Calculated elastic constant C33 and entropy at 298 K for crystals of space group P4/nmm

The table below gives the elastic constant C33 and entropy at 298 K of 11 crystals of space group P4/nmm, calculated with PET-OMAD-S in UPET 0.3.1.

```json
[
  {"crystal": "BaICl", "C33 (GPa)": 48.0, "entropy at 298 K (J/(K·mol of atoms))": 48.2},
  {"crystal": "NaMgSb", "C33 (GPa)": 50.6, "entropy at 298 K (J/(K·mol of atoms))": 38.4},
  {"crystal": "BaZnAsF", "C33 (GPa)": 68.1, "entropy at 298 K (J/(K·mol of atoms))": 37.2},
  {"crystal": "TiAu", "C33 (GPa)": 219.9, "entropy at 298 K (J/(K·mol of atoms))": 34.7},
  {"crystal": "KLiSe", "C33 (GPa)": 36.4, "entropy at 298 K (J/(K·mol of atoms))": 34.6},
  {"crystal": "HfGeSe", "C33 (GPa)": 193.1, "entropy at 298 K (J/(K·mol of atoms))": 34.4},
  {"crystal": "SrHBr", "C33 (GPa)": 43.4, "entropy at 298 K (J/(K·mol of atoms))": 30.1},
  {"crystal": "HfSiSe", "C33 (GPa)": 148.2, "entropy at 298 K (J/(K·mol of atoms))": 29.7},
  {"crystal": "NaFeAs", "C33 (GPa)": 56.1, "entropy at 298 K (J/(K·mol of atoms))": 29.5},
  {"crystal": "CaClF", "C33 (GPa)": 66.4, "entropy at 298 K (J/(K·mol of atoms))": 28.0},
  {"crystal": "TiSiSe", "C33 (GPa)": 152.2, "entropy at 298 K (J/(K·mol of atoms))": 24.9}
]
```

- Of all entries, TiSiSe shows the lowest entropy at 298 K, 24.9 J/(K·mol of atoms), while BaICl shows the highest, 48.2 J/(K·mol of atoms).
- Knowing the entropy at 298 K of a crystal here says little about its elastic constant C33.
- A similar entropy at 298 K does not mean a similar elastic constant C33. For KLiSe and HfGeSe, the entropy at 298 K is 34.6 J/(K·mol of atoms) and 34.4 J/(K·mol of atoms), while the elastic constant C33 is 36.4 GPa and 193.1 GPa.